Crystals that contain titanium: density, mean nearest-neighbour distance and formation energy

The density, mean nearest-neighbour distance and formation energy given here for 14 crystals that contain titanium are computed values. They come from r2SCAN calculations carried out with the unnamed plane-wave code. The mean atomic mass is derived from the formula of each crystal. It is not an output of the calculations.

<table>
<tr><th>crystal</th><th>structure</th><th>mean atomic mass (u)</th><th>density (g/cm³)</th><th>mean nearest-neighbour distance (Å)</th><th>formation energy (eV/atom)</th></tr>
<tr><td>TiCu7</td><td>Fm-3m</td><td>61.6</td><td>8.376</td><td>2.585</td><td>0.09</td></tr>
<tr><td>Ti2In5</td><td>P4/mbm</td><td>95.7</td><td>7.399</td><td>2.971</td><td>-0.24</td></tr>
<tr><td>Ti2SiGe</td><td>C2/m</td><td>49.1</td><td>5.373</td><td>2.611</td><td>-0.51</td></tr>
<tr><td>Ti3Si</td><td>P4_2/n</td><td>42.9</td><td>4.390</td><td>2.565</td><td>-0.53</td></tr>
<tr><td>ZrTi2NbSi8</td><td>Amm2</td><td>42.0</td><td>4.663</td><td>2.515</td><td>-0.53</td></tr>
<tr><td>TiPtSi2</td><td>Pmmm</td><td>74.8</td><td>8.790</td><td>2.582</td><td>-0.55</td></tr>
<tr><td>Ti2AlIr</td><td>P4/mmm</td><td>78.7</td><td>8.492</td><td>2.710</td><td>-0.63</td></tr>
<tr><td>TiNbPtRu</td><td>P4mm</td><td>109.2</td><td>11.666</td><td>2.654</td><td>-0.66</td></tr>
<tr><td>Ti4Ni3IrSi4</td><td>Pm</td><td>56.0</td><td>6.963</td><td>2.405</td><td>-0.91</td></tr>
<tr><td>TiRu2Si</td><td>Heusler</td><td>69.5</td><td>8.725</td><td>2.581</td><td>-0.97</td></tr>
<tr><td>HfTiSbP</td><td>P3m1</td><td>94.8</td><td>8.157</td><td>2.588</td><td>-1.06</td></tr>
<tr><td>Mg2TiSnO6</td><td>Pmm2</td><td>31.1</td><td>3.932</td><td>1.925</td><td>-2.45</td></tr>
<tr><td>LaTiO3</td><td>cubic perovskite</td><td>47.0</td><td>6.407</td><td>2.130</td><td>-3.48</td></tr>
<tr><td>Hf3TiO8</td><td>P-43m</td><td>59.3</td><td>9.181</td><td>1.994</td><td>-3.65</td></tr>
</table>

Crystals with a higher mean atomic mass tend to have a larger mean nearest-neighbour distance. The trend is not strict. The trend does not hold for TiRu2Si and Ti2SiGe. TiRu2Si has a higher mean atomic mass than Ti2SiGe (69.5 u and 49.1 u). Its mean nearest-neighbour distance of 2.581 Å is still smaller than the 2.611 Å of Ti2SiGe. The tendency also fails for Hf3TiO8 compared with Ti3Si. The mean atomic mass is 59.3 u for Hf3TiO8 and 42.9 u for Ti3Si, so Hf3TiO8 has the higher mean atomic mass. The mean nearest-neighbour distance is 1.994 Å for Hf3TiO8 and 2.565 Å for Ti3Si, so that of Hf3TiO8 is smaller. Of all crystals listed, Ti2In5 has the largest mean nearest-neighbour distance (2.971 Å). Mg2TiSnO6 has the smallest mean nearest-neighbour distance (1.925 Å).